### Values of band gaps for crystals of space group P-3m1 that contain selenium

Here 9 crystals of space group P-3m1 that contain selenium are listed with band gaps. These values were calculated in SIESTA 5.4.2 with LDA. The structures used here come from an earlier relaxation with PBEsol. The column of mean atomic mass needs no calculation. The formula fixes it.

```
crystal,mean atomic mass (u),band gap (eV)
MgPb2Se3,112.6,0.41
Ba2TiMnSe6,85.1,0.00
CdPb2Se3,127.3,0.38
Zr2HfSe6,92.8,0.00
Ba2TiNbSe6,88.9,0.00
SnPb2Se3,128.3,0.00
CdPb2SeS2,111.7,0.45
Pb6SeS5,123.5,0.23
Y2Se3,82.9,1.01
```

In this table the band gap and the mean atomic mass show no clear relation.